We calculated the Fermi velocity and density of states near the Fermi level of 6 elemental crystals with r2SCAN+D3(BJ), using GPAW 26.7.0. The results are given in the table. Structural relaxation had been done with PBEsol before these calculations.

| crystal | mean Fermi velocity (×10⁵ m/s) | DOS within 0.2 eV of the Fermi level (states/eV per atom) |
|---|---|---|
| Ga (Cmce) | 8.22 | 0.18 |
| Cu (fcc) | 11.56 | 0.28 |
| Ag (P6_3/mmc) | 14.27 | 0.26 |
| Au (fcc) | 14.39 | 0.27 |
| Al (fcc) | 15.38 | 0.36 |
| S (Pm-3m) | 15.58 | 0.42 |

S has the highest density of states near the Fermi level, at 0.42 states/eV per atom, and Ga the lowest, at 0.18 states/eV per atom. Crystals with a higher Fermi velocity mostly have a higher density of states near the Fermi level as well. Ag and Cu go against this tendency. The Fermi velocity of Ag is higher (14.27 ×10⁵ m/s against 11.56 ×10⁵ m/s), yet its density of states near the Fermi level is lower (0.26 states/eV per atom against 0.28 states/eV per atom).